**Calculated elastic constant C12 and shear modulus of crystals with the Heusler structure**

The elastic constant C12 and shear modulus of 11 crystals with the Heusler structure were obtained from LDA calculations run in VASP, and the results are tabulated here.

```
crystal  C12 (GPa)  shear modulus (GPa)
Li2MgIn      30.19                25.58
Mg2CdCu      65.74                25.56
Li2AgPd      76.07                21.22
LiAlCu2      94.11                48.86
HfInCu2     128.41                58.91
LiPd2Sn     136.23                24.10
Ti2AlMo     141.69                46.20
Al2AuPd     158.43                37.19
TiNbRu2     220.21                72.87
AlRu2Mo     232.98               101.92
AlNi2W      236.15                55.88
```

The shear modulus tended to follow the elastic constant C12. Crystals whose elastic constant C12 was higher generally showed a higher shear modulus. One counterexample was Al2AuPd, whose elastic constant C12 of 158.43 GPa was higher than that of HfInCu2, at 128.41 GPa. Its shear modulus, 37.19 GPa, was nevertheless lower than the 58.91 GPa found for HfInCu2.